We calculated the minimum direct gaps for 16 crystals that contain nitrogen with PBE0 in VASP. The results are given in the table. All crystal structures had been relaxed beforehand with PBE. Only the mean atomic mass was independent of the calculations, being fixed by the formula of each crystal.

```
crystal,structure,minimum direct gap (eV),mean atomic mass (u)
Al2GaP2N,P3m1,1.5,33.3
AlIn2N3,P-3m1,2.7,49.8
WN2,P6_3/mmc,2.9,70.6
Al2InN3,P3m1,2.9,35.1
Al3Ga2InN6,P3m1,3.1,34.9
La3Si2N3O4,Immm,3.3,48.2
Sc2InN3,Immm,3.6,41.1
HfGe2N4,P2_1/m,3.6,54.3
GaN,wurtzite,3.7,41.9
ScAlGaN3,P3m1,4.0,30.6
ScGaN2,R-3m,4.7,35.7
ScAl5N6,R32,4.7,22.0
Si3N4,Fd-3m,5.4,20.0
Si2GeN4,I-42d,5.4,26.4
Al2GaBN4,Pm,5.6,23.8
Al5GaN6,R3,5.7,24.1
```

The table showed a tendency for the mean atomic mass to be lower in crystals whose minimum direct gap was larger. One exception was HfGe2N4. Its minimum direct gap of 3.6 eV was larger than the 1.5 eV of Al2GaP2N, but its mean atomic mass of 54.3 u was higher than the 33.3 u of Al2GaP2N. Taking only the 4 crystals that contain indium, we obtained a mean minimum direct gap of 3.1 eV, compared with 4.2 eV for all others.